### Minimum direct gap, surface energy and ionisation energy across films that contain aluminium

The table holds calculated minimum direct gap, surface energy and ionisation energy for 14 films that contain aluminium. All runs used PBEsol in Quantum ESPRESSO.

\begin{tabular}{lrrrrr}
\hline
crystal & crystal structure & film & minimum direct gap (eV) & surface energy (J/m²) & ionisation energy (eV) \\
\hline
Sc2AlN3(10-10) & P-3m1 & 10.7 Å & 1.022 & 3.22 & 3.97 \\
Al2CS(11-20) & P3m1 & 6.9 Å & 1.588 & 1.23 & 4.95 \\
AlGa4As4P(100) & Imm2 & 8.0 Å & 0.982 & 0.75 & 5.11 \\
AlB2N3(11-20) & P3m1 & 4.1 Å & 0.884 & 1.90 & 5.12 \\
AlGa4N5(100) & I-4 & 3.5 Å & 1.210 & 2.76 & 5.33 \\
Al5As4P(100) & I-4m2 & 6.0 Å & 0.506 & 0.90 & 5.39 \\
AlGaS3(010) & Cm & 3.6 Å & 1.384 & 0.42 & 5.58 \\
Ga3AlN4(010) & Cm & 4.7 Å & 1.479 & 2.09 & 5.59 \\
Al2GaInP4(11-20) & P3m1 & 7.8 Å & 1.783 & 0.74 & 5.64 \\
Al2GaIn2P5(010) & Cm & 4.0 Å & 2.059 & 0.68 & 5.70 \\
Al2InP3(11-20) & P3m1 & 4.0 Å & 2.168 & 0.70 & 5.85 \\
Al5As2P3(11-20) & R3m & 3.9 Å & 2.156 & 0.74 & 5.87 \\
ScAlO3(100) & C2/m & 6.2 Å & 4.630 & 0.58 & 6.63 \\
AlNO4(100) & P2\_1 & 7.8 Å & 2.258 & -0.66 & 7.98 \\
\hline
\end{tabular}

Crystals with a higher ionisation energy mostly have a lower surface energy, though not in every case. Compare Al5As2P3(11-20) with AlGaS3(010): Al5As2P3(11-20) has the higher ionisation energy (5.87 eV versus 5.58 eV), but a surface energy (0.74 J/m²) that is higher than that of AlGaS3(010) (0.42 J/m²). For AlGaS3(010) and Ga3AlN4(010), a near match in ionisation energy (5.58 eV, 5.59 eV) comes with a clear gap in surface energy (0.42 J/m², 2.09 J/m²). For the 5 entries that contain nitrogen, the mean surface energy comes to 1.86 J/m². For the others it is 0.75 J/m². The surface energy is highest for Sc2AlN3(10-10) and lowest for AlNO4(100), at 3.22 J/m² and −0.66 J/m² respectively.